## Table: c-axis lattice thermal conductivity at 300 K and maximum zone-centre phonon frequency without LO shift for crystals of space group P3m1

This table holds the c-axis lattice thermal conductivity at 300 K and maximum zone-centre phonon frequency without LO shift for 17 crystals of space group P3m1. None of it is measured: the numbers were computed with PET-OMAD-S, using UPET.

| crystal | c-axis lattice thermal conductivity at 300 K (W/(m K)) | max. phonon at Γ, no LO shift (cm⁻¹) |
|---|---|---|
| AlGa2N3 | 92.9 | 736.1 |
| Al2GaAs3 | 30.2 | 362.6 |
| MgZnO2 | 29.9 | 529.8 |
| Ga3AlAs4 | 20.4 | 357.0 |
| AlGa3Sb4 | 20.0 | 313.0 |
| Ga3SbP2 | 11.7 | 352.7 |
| Al6Sb2AsP3 | 10.6 | 432.6 |
| Ga6Sb2AsP3 | 9.2 | 355.7 |
| InAlSb2 | 8.9 | 295.6 |
| AlIn2Sb3 | 8.0 | 307.1 |
| Zn6Te3Se2S | 5.8 | 304.0 |
| In6Sb2AsP3 | 4.5 | 311.3 |
| Cd3HgS4 | 2.3 | 292.1 |
| AlGaBiAs | 1.8 | 337.0 |
| Cd3HgSe4 | 1.4 | 190.8 |
| Zn3HgSeS3 | 1.4 | 327.7 |
| HgZnTe2 | 0.8 | 171.5 |

The highest c-axis lattice thermal conductivity at 300 K belongs to AlGa2N3, with 92.9 W/(m K), and the lowest c-axis lattice thermal conductivity at 300 K to HgZnTe2, with 0.8 W/(m K). Where the c-axis lattice thermal conductivity at 300 K is higher, the maximum zone-centre phonon frequency without LO shift is usually higher too.

Take InAlSb2 (c-axis lattice thermal conductivity at 300 K 8.9 W/(m K), maximum zone-centre phonon frequency without LO shift 295.6 cm⁻¹) and AlGaBiAs (c-axis lattice thermal conductivity at 300 K 1.8 W/(m K), maximum zone-centre phonon frequency without LO shift 337.0 cm⁻¹). The first has the higher c-axis lattice thermal conductivity at 300 K, but its maximum zone-centre phonon frequency without LO shift is lower, which goes against the trend. For Al6Sb2AsP3 10.6 W/(m K), Ga6Sb2AsP3 9.2 W/(m K), In6Sb2AsP3 4.5 W/(m K), where one element steps down its group, the c-axis lattice thermal conductivity at 300 K drops steadily from one member to the next. Keep in mind that these calculations say nothing about whether every one of these crystals can actually be made. Some exist only on paper.